Calculated effective hole mass, band gap and effective electron mass of crystals that contain magnesium

Here you'll find 17 crystals that contain magnesium. For each, the effective hole mass, band gap and effective electron mass were calculated with LDA in CP2K.

| crystal | structure | hole mass (mₑ) | band gap (eV) | electron mass (mₑ) |
|---|---|---|---|---|
| Mg2ZnCdTe4 | Cm | 0.330 | 1.4 | 0.119 |
| MgZn2CdSeS3 | Cm | 0.353 | 1.5 | 0.147 |
| Mg3CdSe4 | P-43m | 0.370 | 1.8 | 0.145 |
| MgCdSeS | Cm | 0.373 | 1.4 | 0.136 |
| Mg5Te4S | R3m | 0.419 | 1.6 | 0.206 |
| MgSe | zinc blende | 0.443 | 2.3 | 0.170 |
| MgTe2 | Pa-3 | 0.450 | 0.9 | 0.393 |
| MgGeN2 | I-42d | 0.557 | 3.0 | 0.251 |
| MgSe | rock salt | 0.573 | 1.5 | 0.269 |
| Mg2SeS | Cm | 0.602 | 2.6 | 0.206 |
| MgPbS2 | P3m1 | 0.612 | 0.9 | 0.417 |
| Mg2CdSn5Se8 | Pm | 0.619 | 0.5 | 0.259 |
| MgZn2SnO4 | Cm | 1.387 | 0.9 | 0.224 |
| Mg2SiGeN4 | P2_1 | 1.459 | 3.7 | 0.321 |
| Mg3Cd2O5 | Immm | 1.461 | 1.3 | 0.250 |
| MgS | P4_2/mnm | 2.574 | 3.1 | 0.251 |
| MgCO3 | R-3c | 3.091 | 5.1 | 1.146 |

There is a general tendency here: the effective hole mass is mostly larger where the effective electron mass is larger. MgTe2 and MgZn2SnO4 go against the trend. With 0.393 mₑ against 0.224 mₑ, MgTe2 has the larger effective electron mass, yet its effective hole mass of 0.450 mₑ is smaller than the 1.387 mₑ of MgZn2SnO4. The 3 crystals that contain oxygen have a mean effective electron mass of 0.540 mₑ, the others one of 0.235 mₑ. At 1.146 mₑ, the effective electron mass of MgCO3 is the largest effective electron mass here. The smallest effective electron mass is that of Mg2ZnCdTe4, at 0.119 mₑ.

As usual with LDA, the calculated band gaps are likely smaller than measured ones.